The table below gives outward shift of the neighbours and maximum shift of a host atom for 10 manganese vacancies. All values were obtained from PET-OMat-S calculations carried out in UPET 0.3.1.

```
crystal     crystal structure                        defect  mean outward shift of neighbours (Å)  max. shift of a host atom (Å)
Li2Mn3CdO8               R-3m  Mn vacancy, cell of 27 atoms                                 0.271                           0.36
Mn2In2O7                Fd-3m  Mn vacancy, cell of 43 atoms                                 0.188                           0.31
Sr2MnO4                I4/mmm  Mn vacancy, cell of 27 atoms                                 0.142                           0.30
MnHgO3       cubic perovskite  Mn vacancy, cell of 39 atoms                                 0.078                           0.29
MnSi                    P2_13  Mn vacancy, cell of 31 atoms                                -0.043                           0.20
MnAlGe                 P4/nmm  Mn vacancy, cell of 23 atoms                                -0.044                           0.14
MnSe                     R-3m  Mn vacancy, cell of 27 atoms                                 0.125                           0.13
MnPtSb           half-Heusler  Mn vacancy, cell of 23 atoms                                 0.072                           0.07
MnNiSb           half-Heusler  Mn vacancy, cell of 23 atoms                                 0.056                           0.06
MnPd                CsCl type  Mn vacancy, cell of 31 atoms                                -0.022                           0.02
```

Among these crystals, the Mn vacancy in Li2Mn3CdO8 has the largest maximum shift of a host atom, 0.36 Å, and the Mn vacancy in MnPd the smallest, 0.02 Å. A larger maximum shift of a host atom is mostly accompanied by a larger outward shift of the neighbours in this set, though not in every case. Compared with the Mn vacancy in MnPtSb, the Mn vacancy in MnSi has a larger maximum shift of a host atom (0.20 Å versus 0.07 Å) but an outward shift of the neighbours that is smaller (-0.043 Å versus 0.072 Å), contrary to the general tendency. The 4 crystals that contain oxygen have a mean maximum shift of a host atom of 0.32 Å, the others one of 0.10 Å.